# The maximum atomic spin moment and maximum gap near the Fermi level of point defects in crystals that contain silicon

We calculated the maximum atomic spin moment and maximum gap near the Fermi level of 14 point defects in crystals that contain silicon using r2SCAN as implemented in the unnamed plane-wave code. The table below collects the values. The structures used here had first been relaxed with PBE.

```
crystal    crystal structure                                            defect  max. spin moment of an atom (μB)  max. gap near the Fermi level (eV)
LuScSi2O7                 C2                        Cd-doped, cell of 44 atoms                             0.125                               4.909
TiSiO4                    P2                        In-doped, cell of 36 atoms                             0.138                               3.998
Mg2SiGeO6                 R3                      Ge vacancy, cell of 39 atoms                             0.519                               3.766
Si3N4                   P31c                         C-doped, cell of 28 atoms                             0.407                               3.284
ZrHfSi2O8                I-4        Si vacancy (site 2 of 2), cell of 59 atoms                             0.722                               3.251
Sc2Si2O7                C2/m                        Ti-doped, cell of 55 atoms                             0.725                               3.218
Si2GeO6                   C2                                           4.17% N                             0.577                               2.611
Si5GeN8                  I-4                        Bi-doped, cell of 56 atoms                             0.145                               1.986
MgZnSi2N4               P2_1         N vacancy (site 1 of 4), cell of 31 atoms                             0.071                               1.706
ZnAl6SiN8                 Pm  Zn-on-N antisite (site 5 of 6), cell of 32 atoms                             0.070                               1.516
Si9Ge3N16                 P1        N vacancy (site 5 of 16), cell of 27 atoms                             0.104                               1.478
Si3Ge3N8                  Cc                        Sb-doped, cell of 28 atoms                             0.149                               1.279
ZnSiN2                Pna2_1                        Bi-doped, cell of 32 atoms                             0.206                               1.251
SiGe4SnN8                R3m        Ge vacancy (4-fold site), cell of 27 atoms                             0.637                               0.503
```

At one end of the range was Cd-doped LuScSi2O7, with a maximum gap near the Fermi level of 4.909 eV. At the other was the Ge vacancy in SiGe4SnN8, with 0.503 eV. In this table, the maximum atomic spin moment and the maximum gap near the Fermi level showed no clear relation to each other. The 6 crystals that contain oxygen had a mean maximum gap near the Fermi level of 3.626 eV, the rest one of 1.625 eV.